Table of refractive index and static permittivity: crystals of space group P-4m2

This memo covers 11 crystals of space group P-4m2. Their refractive index and static permittivity were calculated with Quantum ESPRESSO using PBE, and the results are tabulated below.

```
crystal   long-wavelength refractive index  static relative permittivity
Zn2SeS                                 2.6                          10.1
Mg2SeS                                 2.1                           7.1
SiSnC2                                 2.9                          12.4
GaAlN2                                 2.3                           9.6
KNa3Te2                                2.0                           8.5
RbScCdN2                               2.4                          15.7
Mg2TeSe                                2.3                           7.8
CdZnS2                                 2.5                          10.0
GaAlP2                                 3.1                          11.6
AlInP2                                 3.1                          12.2
Be2SeS                                 2.4                           7.6
```

On the whole, crystals with a higher static permittivity also have a higher refractive index. Compare RbScCdN2 with GaAlP2: static permittivity 15.7 against 11.6, refractive index 2.4 against 3.1. Here the higher static permittivity comes with a lower refractive index, contrary to the tendency.